Computed band gaps of selected crystals of two elements

We calculated the band gaps of 13 crystals of two elements with HSE06, using Quantum ESPRESSO. The results are summarized in the table. Before these calculations, all structures were relaxed with r2SCAN. Mean atomic masses are derived from the formulas and are not outputs of the calculations.

| crystal | structure | band gap (eV) | mean atomic mass (u) |
|---|---|---|---|
| ScN | rock salt | 0.9 | 29.48 |
| Na2O | Pn-3m | 1.8 | 20.66 |
| La2O3 | R-3 | 4.9 | 65.16 |
| LiO | P6_3/mmc | 4.3 | 11.47 |
| AlN | wurtzite | 5.6 | 20.49 |
| K3P | P6_3/mmc | 0.8 | 37.07 |
| CaC2 | C2/c | 3.3 | 21.37 |
| ZrO2 | fluorite | 5.0 | 41.07 |
| MgO | P4_2/mnm | 5.0 | 20.15 |
| CaCl2 | Pnnm | 7.0 | 36.99 |
| CaF2 | fluorite | 9.3 | 26.02 |
| ZnS | wurtzite | 3.3 | 48.72 |
| BaO2 | I4/mmm | 3.7 | 56.44 |

The mean atomic mass does not follow the band gap in any clear way across this set.